Calculated values of density, lattice parameter a, elastic constant C12 and elastic constant C11 for 11 crystals of space group Pm-3m that contain oxygen are collected in the table. All calculations used SevenNet-l3i5 and were run in SevenNet.

\begin{tabular}{lrrrr}
\hline
crystal & density (g/cm³) & a (Å) & C12 (GPa) & C11 (GPa) \\
\hline
Sc3CuO & 4.4 & 4.3236 & 56 & 155 \\
MgSc3O & 3.2 & 4.4850 & 82 & 139 \\
Sc3ZnO & 4.3 & 4.3834 & 61 & 137 \\
Mg3SnO & 4.3 & 4.3216 & 69 & 125 \\
Cd3SiO & 6.7 & 4.5638 & 42 & 113 \\
Ca3PbO & 4.9 & 4.8809 & 41 & 100 \\
SiPb3O & 8.5 & 5.0652 & 33 & 97 \\
Sr3SnO & 4.7 & 5.1825 & 23 & 61 \\
Sr3PbO & 5.7 & 5.2203 & 20 & 58 \\
Ba3PbO & 6.2 & 5.5555 & 28 & 57 \\
Ca3MgO & 2.1 & 5.0298 & 22 & 49 \\
\hline
\end{tabular}

Among these crystals, the elastic constant C11 is highest for Sc3CuO (155 GPa) and lowest for Ca3MgO (49 GPa). Ordered by elastic constant C12, the crystals fall roughly into the same order of elastic constant C11. One departure from this trend concerns Mg3SnO and Sc3CuO. Although the elastic constant C12 of Mg3SnO is higher (69 GPa versus 56 GPa), its elastic constant C11 is lower (125 GPa versus 155 GPa). The 3 crystals that contain scandium have a mean elastic constant C11 of 144 GPa, the others one of 82 GPa. The crystals Ca3PbO 100 GPa, Sr3PbO 58 GPa, Ba3PbO 57 GPa differ only in one element, taken from successive rows of the same group, and their elastic constant C11 decreases throughout.